# Minimum optical phonon frequency, density and mean nearest-neighbour distance of crystals of three elements

Calculations with WC in SIESTA provided the minimum optical phonon frequency, density and mean nearest-neighbour distance of the 11 crystals of three elements in the table. The mean atomic mass is not a calculated result but follows directly from the chemical formula.

```
crystal	structure	min. optical phonon at Γ (cm⁻¹)	density (g/cm³)	mean nearest-neighbour distance (Å)	mean atomic mass (u)
BaInBi	P6_3/mmc	-53	7.0	3.3057	153.7
Ta4GeC3	P-43m	94	10.8	2.1466	104.1
Ti2CdPb	Pmmm	71	9.0	2.9331	103.8
BaTiSe3	P4mm	-30	5.6	2.6574	84.4
FeRuSe4	P2/m	133	7.5	2.3815	78.8
NaAgSe	P4/nmm	55	5.5	2.8412	69.9
ScInN2	R3m	104	5.2	2.1085	46.9
BaGeF6	R-3m	51	4.9	1.9539	40.5
MgZnO2	R3m	113	4.2	1.9758	30.4
Mg3SO2	P-3m1	178	3.1	2.2606	22.8
MgGeH6	R-3	195	2.4	1.7284	12.9
```

Crystals with a higher minimum optical phonon frequency tend to have a lower mean atomic mass, although not without exception. Although the minimum optical phonon frequency of Ta4GeC3 (94 cm⁻¹) is higher than that of BaGeF6 (51 cm⁻¹), the mean atomic mass of Ta4GeC3 (104.1 u) is higher than that of BaGeF6 (40.5 u).

With 195 cm⁻¹, the minimum optical phonon frequency of MgGeH6 is the highest in the set. With -53 cm⁻¹, that of BaInBi is the lowest. A mean minimum optical phonon frequency of -11 cm⁻¹ is found for the 3 crystals that contain barium, and one of 118 cm⁻¹ for the rest. Negative frequencies in the table denote imaginary modes. Their presence indicates that the structure is not stable in this form.